Outward shift of the neighbours and maximum shift of a host atom of point defects in crystals that contain nitrogen

The table lists outward shift of the neighbours and maximum shift of a host atom for 14 point defects in crystals that contain nitrogen, all calculated with PET-OMat-S in UPET.

| crystal | crystal structure | defect | mean outward shift of neighbours (Å) | max. shift of a host atom (Å) |
|---|---|---|---|---|
| Sc5GaN6 | P-6m2 | N vacancy (site 4 of 4), cell of 35 atoms | 0.02 | 0.034 |
| HfTaCN | R3m | N vacancy, cell of 27 atoms | 0.03 | 0.043 |
| Hf4N3 | R3m | N vacancy (site 1 of 3), cell of 27 atoms | 0.03 | 0.050 |
| Fe3N | P6_322 | N vacancy, cell of 23 atoms | -0.05 | 0.056 |
| ZrTi4N5 | C2/m | Zr-on-Ti antisite (site 1 of 2), cell of 30 atoms | 0.05 | 0.061 |
| ScN | zinc blende | N vacancy, cell of 31 atoms | 0.07 | 0.067 |
| HfTi2CN2 | P3m1 | Hf vacancy, cell of 23 atoms | 0.07 | 0.104 |
| TiTaCN | P4/mmm | Ta vacancy, cell of 31 atoms | 0.00 | 0.110 |
| TiMoN2 | P3m1 | Mo vacancy (site 2 of 2), cell of 31 atoms | 0.04 | 0.150 |
| Sc5PN4 | R-3m | Sc vacancy (site 3 of 3), cell of 29 atoms | 0.16 | 0.168 |
| Al4In2As5N | P3m1 | In-on-Al antisite (site 2 of 4), cell of 36 atoms | 0.15 | 0.174 |
| GaAlN2 | Cm | Ga vacancy (site 1 of 3), cell of 35 atoms | 0.15 | 0.199 |
| Ca2BrN | R-3m | Ca vacancy, cell of 27 atoms | 0.25 | 0.255 |
| ZnSnN2 | R3m | Zn vacancy, cell of 27 atoms | 0.26 | 0.306 |

The outward shift of the neighbours broadly follows the maximum shift of a host atom: a larger maximum shift of a host atom usually comes with a larger outward shift of the neighbours. The Ta vacancy in TiTaCN goes against this: its maximum shift of a host atom is larger than that of the Zr-on-Ti antisite in ZrTi4N5 (0.110 Å against 0.061 Å), yet its outward shift of the neighbours of 0.00 Å is smaller than the 0.05 Å of the Zr-on-Ti antisite in ZrTi4N5.

The Mo vacancy in TiMoN2 and the N vacancy in ScN likewise break the pattern. Although the maximum shift of a host atom of the Mo vacancy in TiMoN2 is larger (0.150 Å against 0.067 Å), its outward shift of the neighbours is smaller (0.04 Å against 0.07 Å). The 3 crystals that contain hafnium have a mean maximum shift of a host atom of 0.066 Å, the others one of 0.144 Å.